Computed maximum atomic spin moment and volume per atom for crystals that contain iron

We calculated the maximum atomic spin moment and volume per atom of 8 crystals that contain iron with PBE+U, using VASP, and list them in the following table. The mean atomic mass is taken from the formulas. It is not an output of the calculations.

```
crystal      structure  max. spin moment of an atom (μB)  mean atomic mass (u)  volume per atom (Å³)
Na5Mn4FeO10       R-3m                              4.30                    28                 11.21
Na3ZnFe2F9      P4/mmm                              3.78                    28                 13.80
Na2Fe2Ge2O7       Ama2                              3.71                    32                 14.33
VZn3Fe8O16       P-4m2                              4.30                    34                 11.16
Sr2Sc2FeO6          P1                              4.20                    38                 14.36
Mn2Fe2PbO8      P2_1/c                              4.22                    43                 12.42
Na3FeAg3O4      P6_3mc                              4.06                    47                 17.85
FeNiAg2O4         C2/c                              4.24                    49                 11.53
```

- Crystals with a larger maximum atomic spin moment tend to have a smaller volume per atom.
- Exceptions exist. One is Sr2Sc2FeO6, whose maximum atomic spin moment of 4.20 μB is larger than the 3.78 μB of Na3ZnFe2F9, while its volume per atom of 14.36 Å³ is larger than the 13.80 Å³ of Na3ZnFe2F9.
- A mean maximum atomic spin moment of 3.96 μB holds for the 4 crystals that contain sodium, compared with 4.24 μB for the remaining ones.